**Values of shear modulus, elastic constant C11 and volume per atom for crystals of three elements**

Calculations with PET-MAD-S 1.6+D3(BJ), performed in UPET 0.3.1, provide the shear modulus, elastic constant C11 and volume per atom of the 16 crystals of three elements shown below.

```
crystal	structure	shear modulus (GPa)	C11 (GPa)	volume per atom (Å³)
Hf3Si3N8	R-3m	87.12	371.27	10.59
YScN2	P4/nmm	138.40	343.42	12.97
Sc4GaN5	R3m	50.07	236.19	13.66
ZnHgS2	P3m1	19.77	87.37	22.27
ScInS2	R-3m	29.20	96.97	22.43
Al3Ga2As5	R3m	40.56	131.58	22.52
MgZn6Se7	R3m	27.53	104.96	22.80
HfSiO4	F-43m	20.11	126.84	22.82
Al4SbAs3	R3m	35.97	117.97	24.12
ZrSn3Se8	P-3m1	19.49	102.51	26.02
Zn4Te3Se	R3m	25.35	90.61	26.54
In2SeS	P-6m2	16.02	73.90	27.67
KAgTe	P4/nmm	13.08	54.37	29.32
Al2InSb3	I-4m2	23.84	86.83	30.75
Ba3CaBr8	Pm-3m	9.18	55.00	35.52
ScSbI6	R3	7.55	28.98	39.44
```

- Across the table, the elastic constant C11 is usually higher where the shear modulus is higher.
- Compared with HfSiO4, ScInS2 has a higher shear modulus (29.20 GPa versus 20.11 GPa) but a lower elastic constant C11 (96.97 GPa versus 126.84 GPa), contrary to the general pattern.
- Similarly, Al2InSb3 has a higher shear modulus than ZrSn3Se8 (23.84 GPa and 19.49 GPa, respectively), whereas its elastic constant C11 is lower, at 86.83 GPa against 102.51 GPa for ZrSn3Se8.
- Values of the elastic constant C11 extend from 371.27 GPa in the case of Hf3Si3N8 to 28.98 GPa in the case of ScSbI6.
- Separating the 3 crystals that contain nitrogen from the rest gives mean elastic constant C11 values of 316.96 GPa and 89.07 GPa respectively.